I calculated the band gap, mean nearest-neighbour distance and maximum atomic spin moment of 7 crystals of space group I-42m with PBE in VASP and list the results in the table below. The mean atomic mass is taken from the formula of each crystal and does not come from the computations.

| crystal | band gap (eV) | mean atomic mass (u) | mean nearest-neighbour distance (Å) | max. spin moment of an atom (μB) |
|---|---|---|---|---|
| NaMn2InTe4 | 1.09 | 94.8 | 2.780 | 4.127 |
| Mn2Fe2Ni7Pt5 | 0.00 | 100.5 | 2.588 | 3.591 |
| Fe2CoNi5Pt8 | 0.00 | 126.5 | 2.604 | 2.994 |
| CoCu2SiO4 | 0.00 | 34.8 | 1.811 | 2.445 |
| CoCu2SiTe4 | 0.00 | 90.6 | 2.563 | 1.840 |
| BaCaRu2O6 | 0.00 | 47.6 | 2.128 | 1.325 |
| YTiAl2O6 | 0.00 | 28.7 | 1.949 | 0.870 |

As a rule, though not without exceptions, the crystals with a larger mean nearest-neighbour distance are also those whose mean atomic mass is higher. An exception is found for NaMn2InTe4 and Mn2Fe2Ni7Pt5: the mean nearest-neighbour distance of NaMn2InTe4 is larger (2.780 Å against 2.588 Å), yet its mean atomic mass is lower (94.8 u against 100.5 u). The mean nearest-neighbour distance ranges from 1.811 Å for CoCu2SiO4 to 2.780 Å for NaMn2InTe4.